The table lists band gaps for 10 crystals of space group R-3m, calculated with TASK in GPAW 26.7.0. These calculations use structures previously relaxed with PBE. Unlike the other columns, the mean atomic mass needs no calculation: the formula fixes it.

| crystal | band gap (eV) | mean atomic mass (u) |
|---|---|---|
| Co3Sn2S2 | 0.0 | 68.33 |
| Pb2SeS | 1.5 | 131.36 |
| Rb3Au3Sb2 | 2.1 | 136.35 |
| MgCdS2 | 2.9 | 50.21 |
| NaLuS2 | 3.6 | 65.52 |
| CsLuS2 | 3.6 | 93.00 |
| KLuS2 | 3.7 | 69.55 |
| MgCN2 | 5.3 | 16.08 |
| SrCN2 | 5.8 | 31.91 |
| Li2BrCl | 8.1 | 32.31 |

The band gap is largest for Li2BrCl and smallest for Co3Sn2S2, at 8.1 eV and 0.0 eV. As a rule, though not without exceptions, a crystal with a higher mean atomic mass has a smaller band gap. The comparison between KLuS2 and MgCdS2 breaks the pattern. The mean atomic mass is 69.55 u for KLuS2 and 50.21 u for MgCdS2, but the band gap of KLuS2, 3.7 eV, is larger than the 2.9 eV found for MgCdS2. Mean band gap: 2.5 eV for the 6 crystals that contain sulfur, 5.3 eV for the rest. Co3Sn2S2 (mean atomic mass 68.33 u, band gap 0.0 eV) and KLuS2 (mean atomic mass 69.55 u, band gap 3.7 eV) match in mean atomic mass but not in band gap.